**A table of maximum atomic spin moment and density of states near the Fermi level for point defects in crystals that contain iron**

The table below lists maximum atomic spin moment and density of states near the Fermi level for 17 point defects in crystals that contain iron. All values were calculated with PBE in GPAW.

| crystal | crystal structure | defect | max. spin moment of an atom (μB) | DOS within 0.4 eV of the Fermi level (states/eV per atom) |
|---|---|---|---|---|
| FePd | R-3m | Pt-doped, cell of 32 atoms | 2.94 | 0.953 |
| FeSe | NiAs type | 6.25% As | 2.35 | 1.102 |
| Fe3Ni4Pd4Pt | Pm | 12.5% Ag | 3.12 | 0.896 |
| Zr2FeCo3 | R-3m | 25% Na | 2.20 | 1.071 |
| Fe3N | P6_322 | Fe vacancy, cell of 23 atoms | 2.17 | 0.872 |
| FeCo3S8 | R-3 | Se-doped, cell of 24 atoms | 0.89 | 0.433 |
| Fe3Re | P6_3/mmc | 25% Ti | 0.61 | 1.210 |
| HfFe2 | cubic Laves | Fe vacancy, cell of 23 atoms | 1.87 | 0.897 |
| FeCoB | Fmmm | 25% C | 2.08 | 0.872 |
| AlFe | CsCl type | Fe vacancy, cell of 31 atoms | 1.89 | 1.048 |
| Al2FeB6 | R-3m | 25% Ge | 1.76 | 0.246 |
| Sr2MnFeO6 | Fm-3m | Cu-doped, cell of 40 atoms | 2.85 | 0.359 |
| Na4ZnFe3As4 | Pmm2 | 25% Pb | 2.56 | 0.605 |
| Fe | bcc | 3.12% Hf | 2.33 | 0.910 |
| AlFe3 | Fm-3m | In-doped, cell of 32 atoms | 2.43 | 0.955 |
| TiFe2 | P6_3/mmc | 25% Mn | 3.15 | 1.052 |
| FeCo | C2/m | Co vacancy (14-fold site), cell of 23 atoms | 2.69 | 0.824 |

We find no clear connection between the density of states near the Fermi level and the maximum atomic spin moment in this set.